The effective hole mass, band gap and volume per atom of crystals that contain sulfur

For 14 crystals that contain sulfur, we collect here the effective hole mass, band gap and volume per atom as calculated with PBE using the unnamed plane-wave code.

\begin{tabular}{lrrrr}
\hline
crystal & structure & hole mass (mₑ) & band gap (eV) & volume per atom (Å³) \\
\hline
ScBS2O & Cc & 1.59 & 2.12 & 15.05 \\
Al2CS & R3m & 0.48 & 0.92 & 15.72 \\
MgS & rock salt & 0.50 & 2.76 & 17.88 \\
Zr3HfS8 & I-42m & 0.47 & 0.96 & 20.94 \\
Be3HgTe2S2 & R3m & 0.32 & 0.84 & 21.53 \\
Mg2ZnCdS4 & Pm & 0.57 & 2.19 & 23.06 \\
Na4SiGeS5O & Cm & 1.31 & 2.18 & 23.25 \\
Zn4Cd2Se3S3 & Cm & 0.27 & 0.98 & 23.70 \\
Mg3HgSeS3 & P3m1 & 0.45 & 1.22 & 24.96 \\
Zn6Te3Se2S & P31m & 0.21 & 0.39 & 25.89 \\
Mg2Zn2Cd2Se5S & P3m1 & 0.37 & 1.03 & 26.10 \\
BaSnS3 & P6\_3/mmc & 0.63 & 0.47 & 26.60 \\
Cd5Se2S3 & Cm & 0.23 & 0.74 & 27.44 \\
Cd3TeSeS & Cm & 0.18 & 0.46 & 30.44 \\
\hline
\end{tabular}

The effective hole mass and the band gap tend to rise together, with a larger effective hole mass generally accompanied by a larger band gap. BaSnS3 does not fit this tendency: its effective hole mass is larger than that of Mg2Zn2Cd2Se5S (0.63 mₑ against 0.37 mₑ), yet its band gap is smaller (0.47 eV against 1.03 eV). We see a further exception when comparing ScBS2O with MgS. The effective hole mass is larger for ScBS2O than for MgS (1.59 mₑ and 0.50 mₑ), whereas the band gap of ScBS2O, 2.12 eV, is smaller than the 2.76 eV of MgS.